## Electron affinity, minimum direct gap and ionisation energy of films with (11-20) faces

For 7 films with (11-20) faces, we calculated the electron affinity, minimum direct gap and ionisation energy with PBE+D3, using VASP. The results are collected in the table below. All structures used here were relaxed beforehand with LDA.

```
crystal         crystal structure    film  electron affinity (eV)  minimum direct gap (eV)  ionisation energy (eV)
ZnCdO2(11-20)                 R3m  10.0 Å                   4.853                     0.71                     5.6
Li3Sb(11-20)             P6_3/mmc   4.6 Å                   2.570                     0.85                     3.4
Hg2TeS(11-20)                 R3m   8.7 Å                   4.352                     0.71                     5.1
Ge3C(11-20)                  P3m1   8.9 Å                   4.322                     0.25                     4.6
CsICl2(11-20)                R-3m  12.0 Å                   3.514                     2.37                     5.7
CdHgSeS(11-20)                R3m   4.2 Å                   3.937                     1.56                     5.5
MgHgSe2(11-20)               P3m1   4.3 Å                   3.680                     2.20                     5.9
```

A larger electron affinity is mostly accompanied by a smaller minimum direct gap in this set, though not in every case. Compared with Li3Sb(11-20), MgHgSe2(11-20) has a larger electron affinity (3.680 eV versus 2.570 eV) but a minimum direct gap that is larger (2.20 eV versus 0.85 eV), contrary to the general tendency. Among these crystals, CsICl2(11-20) has the largest minimum direct gap, 2.37 eV, and Ge3C(11-20) the smallest, 0.25 eV.